The values of maximum atomic spin moment and band gap on the k-point mesh in this table are calculated, not measured. They come from r2SCAN runs in VASP for 14 crystals of space group Cc. Structures were relaxed beforehand with PBE+U. Zero stands for any gap under 0.1 eV.

```json
[
  {"crystal": "Cd2Fe2O5", "max. spin moment of an atom (μB)": 4.0, "gap on the k-point mesh (eV)": 1.3},
  {"crystal": "Ca2VFeO5", "max. spin moment of an atom (μB)": 3.9, "gap on the k-point mesh (eV)": 0.6},
  {"crystal": "BaLiMnF6", "max. spin moment of an atom (μB)": 3.7, "gap on the k-point mesh (eV)": 1.1},
  {"crystal": "Na2Mn2B2O7", "max. spin moment of an atom (μB)": 3.7, "gap on the k-point mesh (eV)": 0.7},
  {"crystal": "V3Cr2O9", "max. spin moment of an atom (μB)": 3.6, "gap on the k-point mesh (eV)": 0.3},
  {"crystal": "Rb2FeAs2O7", "max. spin moment of an atom (μB)": 3.6, "gap on the k-point mesh (eV)": 1.4},
  {"crystal": "Na5TlFeO4", "max. spin moment of an atom (μB)": 3.5, "gap on the k-point mesh (eV)": 0.4},
  {"crystal": "CaLiCoF6", "max. spin moment of an atom (μB)": 3.2, "gap on the k-point mesh (eV)": 1.1},
  {"crystal": "LiCo2C2O7", "max. spin moment of an atom (μB)": 2.9, "gap on the k-point mesh (eV)": 0.7},
  {"crystal": "BaCoNiF6", "max. spin moment of an atom (μB)": 2.8, "gap on the k-point mesh (eV)": 1.9},
  {"crystal": "KCrSnO4", "max. spin moment of an atom (μB)": 2.8, "gap on the k-point mesh (eV)": 0.9},
  {"crystal": "Ba2VCrO5", "max. spin moment of an atom (μB)": 2.7, "gap on the k-point mesh (eV)": 0.4},
  {"crystal": "V2NiO3F6", "max. spin moment of an atom (μB)": 1.8, "gap on the k-point mesh (eV)": 1.5},
  {"crystal": "Sr3VZnO6", "max. spin moment of an atom (μB)": 1.0, "gap on the k-point mesh (eV)": 0.8}
]
```

The band gap on the k-point mesh and the maximum atomic spin moment show no clear relation in this table. Cd2Fe2O5 has the largest maximum atomic spin moment in the table, at 4.0 μB. Sr3VZnO6 has the smallest, at 1.0 μB. Averaged over the 4 crystals that contain iron, the maximum atomic spin moment is 3.8 μB. Averaged over all others, it is 2.8 μB.